Using PBEsol in GPAW 26.7.0, I worked out the band gap and volume per atom for 13 crystals that contain oxygen, and these calculated values make up the table below.

```json
[
  {"crystal": "HfAl2PbO6", "structure": "P4/mmm", "band gap (eV)": 2.2, "volume per atom (Å³)": 10.16},
  {"crystal": "LuSc2BiO6", "structure": "P4/mmm", "band gap (eV)": 1.7, "volume per atom (Å³)": 12.68},
  {"crystal": "BaSr2Zr3O9", "structure": "P-3m1", "band gap (eV)": 3.2, "volume per atom (Å³)": 14.22},
  {"crystal": "Sr2ZrTiO6", "structure": "P4/mcc", "band gap (eV)": 2.6, "volume per atom (Å³)": 12.76},
  {"crystal": "SrZrCo2O6", "structure": "P4/mmm", "band gap (eV)": 0.0, "volume per atom (Å³)": 10.01},
  {"crystal": "Ba2ZrHfO6", "structure": "R-3m", "band gap (eV)": 3.3, "volume per atom (Å³)": 14.54},
  {"crystal": "MgMnO2", "structure": "R-3m", "band gap (eV)": 0.3, "volume per atom (Å³)": 10.18},
  {"crystal": "TiAl2PbO6", "structure": "P4/mmm", "band gap (eV)": 0.6, "volume per atom (Å³)": 10.01},
  {"crystal": "InAgGe2O6", "structure": "R-3", "band gap (eV)": 1.0, "volume per atom (Å³)": 13.70},
  {"crystal": "NaTi2BiO6", "structure": "R3", "band gap (eV)": 2.6, "volume per atom (Å³)": 11.65},
  {"crystal": "MgCoO2", "structure": "P3m1", "band gap (eV)": 0.0, "volume per atom (Å³)": 11.61},
  {"crystal": "RuO2", "structure": "I4_1/amd", "band gap (eV)": 0.0, "volume per atom (Å³)": 11.79},
  {"crystal": "BaGeO3", "structure": "P6_3/mmc", "band gap (eV)": 3.6, "volume per atom (Å³)": 13.99}
]
```

In most cases a larger volume per atom goes with a larger band gap. RuO2 goes against this. Its volume per atom is larger than that of HfAl2PbO6 (11.79 Å³ against 10.16 Å³), yet its band gap is smaller (0.0 eV against 2.2 eV). Averaged over the 3 crystals that contain barium, the band gap is 3.4 eV, compared with 1.1 eV for the rest. HfAl2PbO6 and SrZrCo2O6 have almost the same volume per atom (10.16 Å³ and 10.01 Å³), but their band gap differs clearly, at 2.2 eV and 0.0 eV.